We calculate the maximum atomic spin moments of 18 crystals of two elements with PBE in FLEUR MaX-R8.1 and collect the values in the table below. The calculations start from structures already relaxed with PBEsol. The formula alone fixes the mean atomic mass, so it is not a calculated result.

| crystal | structure | mean atomic mass (u) | max. spin moment of an atom (μB) |
|---|---|---|---|
| MnS2 | Pa-3 | 39.69 | 1.07 |
| CrNi3 | I4/mmm | 57.02 | 1.24 |
| FeCo | Imma | 57.39 | 2.31 |
| MnCo3 | R-3m | 57.93 | 2.64 |
| FeCo3 | P2/m | 58.16 | 2.51 |
| Co6Cu | Cmcm | 59.59 | 1.71 |
| Co6Cu | P-3m1 | 59.59 | 1.65 |
| CoCu | Pmmn | 61.24 | 1.54 |
| FeCu3 | Cu3Au type | 61.62 | 2.55 |
| MnZn3 | P4/mmm | 62.77 | 2.68 |
| Co6Pd | P-3m1 | 65.72 | 1.79 |
| Fe3Sb | Cu3Au type | 72.32 | 2.41 |
| MnPd | P4/mmm | 80.68 | 3.61 |
| FePd | P4/mmm | 81.13 | 2.92 |
| CrSb | zinc blende | 86.88 | 3.09 |
| FePt | I4_1/amd | 125.46 | 2.87 |
| NdSb | rock salt | 133.00 | 3.24 |
| DyBi | rock salt | 185.74 | 4.71 |

- MnS2 shows the smallest maximum atomic spin moment, 1.07 μB, and DyBi the largest, 4.71 μB.
- Crystals with a larger maximum atomic spin moment mostly have a higher mean atomic mass as well.
- MnCo3 breaks the pattern relative to Co6Pd. Its maximum atomic spin moment is larger (2.64 μB against 1.79 μB), and still its mean atomic mass is lower (57.93 u against 65.72 u).